# Computed band gap and ionisation energy of films with (001) faces

For 9 films with (001) faces, I calculated the band gap and ionisation energy with PBEsol in GPAW, and the results are in the table below.

| crystal | crystal structure | film | band gap (eV) | ionisation energy (eV) |
|---|---|---|---|---|
| HfTiO4(001) | – | 7 Å, O at the surface | 3.1 | 7.215 |
| Ge(001) | diamond | 14.4 Å, H-capped | 0.8 | 4.517 |
| GeTe(001) | rock salt | 8.5 Å | 0.4 | 4.449 |
| ZrO2(001) | P2_1/c | 5.2 Å | 3.9 | 7.129 |
| SnO2(001) | P4_2/mnm | 6.4 Å | 0.9 | 6.947 |
| SrWO4(001) | I4_1/a | 11.8 Å | 4.3 | 7.196 |
| NaVO3(001) | C2/c | 5.5 Å | 3.2 | 7.360 |
| AgCl(001) | rock salt | 16.3 Å | 0.8 | 5.360 |
| LiCl(001) | rock salt | 5.1 Å | 5.8 | 7.132 |

There is a tendency for a higher ionisation energy to come with a larger band gap. NaVO3(001) and LiCl(001) go the other way. The ionisation energy is 7.360 eV for NaVO3(001) and 7.132 eV for LiCl(001), so higher for NaVO3(001), but the band gap of NaVO3(001) is smaller, 3.2 eV against 5.8 eV. Although HfTiO4(001) and LiCl(001) are nearly matched in ionisation energy (7.215 eV and 7.132 eV), their band gap is quite different, 3.1 eV for HfTiO4(001) and 5.8 eV for LiCl(001).